Films that contain tungsten: work function and density of states near the Fermi level

The entries in the table are the work function and density of states near the Fermi level of 9 films that contain tungsten, computed with PBE in PySCF 2.15.1. These calculations start from structures relaxed with PBEsol, not with the method used for the properties themselves.

| crystal | crystal structure | film | work function (eV) | DOS within 0.2 eV of the Fermi level (states/eV per atom) |
|---|---|---|---|---|
| TaW(100) | Cmmm | 8.0 Å | 3.968 | 1.05 |
| WMo(010) | Cmmm | 6.7 Å | 4.891 | 0.87 |
| NbW(010) | Cmmm | 13.5 Å | 4.592 | 0.77 |
| Nb2WMo2(0001) | R-3m | 13.8 Å | 3.969 | 0.76 |
| Ta3W2N5(10-10) | – | 8 Å, W at the surface | 4.534 | 0.74 |
| WSiAs(001) | – | 8 Å, As at the surface | 4.806 | 0.69 |
| W2Mo9(111) | – | 10 Å, W at the surface | 4.244 | 0.68 |
| WSi2(001) | I4/mmm | 11.7 Å | 4.536 | 0.49 |
| NbW2Si6(001) | Fmmm | 13.7 Å | 4.536 | 0.46 |

The density of states near the Fermi level ranges from 0.46 states/eV per atom for NbW2Si6(001) to 1.05 states/eV per atom for TaW(100). For these crystals, the density of states near the Fermi level and the work function appear to be unrelated. Averaged over the 3 crystals that contain silicon, the density of states near the Fermi level is 0.55 states/eV per atom. For the remaining crystals the mean is 0.81 states/eV per atom.